## The ionisation energy and mean nearest-neighbour distance of films that contain oxygen

Here we turn to 10 films that contain oxygen. Their ionisation energy and mean nearest-neighbour distance, as calculated with PBE in the unnamed plane-wave code, are listed in the table that follows.

| crystal | crystal structure | film | ionisation energy (eV) | mean nearest-neighbour distance (Å) |
|---|---|---|---|---|
| Y2Si2O7(110) | C2/m | 5.4 Å | 6.1 | 1.7447 |
| V2Tl4O7(10-10) | P-3m1 | 15.8 Å | 5.7 | 1.9977 |
| CaO(110) | rock salt | 10.2 Å | 3.7 | 2.2904 |
| TiO2(110) | C2/m | 10.7 Å | 7.3 | 1.8308 |
| CaTiTeO2(11-20) | P3m1 | 3.7 Å | 4.7 | 2.0850 |
| LaClO(100) | P4/nmm | 6.2 Å | 5.5 | 2.5629 |
| Si2N2O(010) | Cmc2_1 | 11.1 Å | 6.6 | 1.6600 |
| MnMoO4(001) | P2/c | 5.0 Å | 5.9 | 1.8127 |
| SnSiO4(010) | Cmmm | 6.5 Å | 7.5 | 1.8616 |
| Mg3Zn2O5(010) | Immm | 4.3 Å | 5.2 | 2.1245 |

On the whole, crystals with a higher ionisation energy tend to have a smaller mean nearest-neighbour distance, although the trend is not without exceptions. Looking closely, SnSiO4(010) and Y2Si2O7(110) do not fit the pattern. The ionisation energy is 7.5 eV for SnSiO4(010) and 6.1 eV for Y2Si2O7(110), while the mean nearest-neighbour distance is 1.8616 Å for SnSiO4(010) and 1.7447 Å for Y2Si2O7(110), so the mean nearest-neighbour distance of SnSiO4(010) is larger. In the table, LaClO(100) has the largest mean nearest-neighbour distance and Si2N2O(010) the smallest, with values of 2.5629 Å and 1.6600 Å respectively.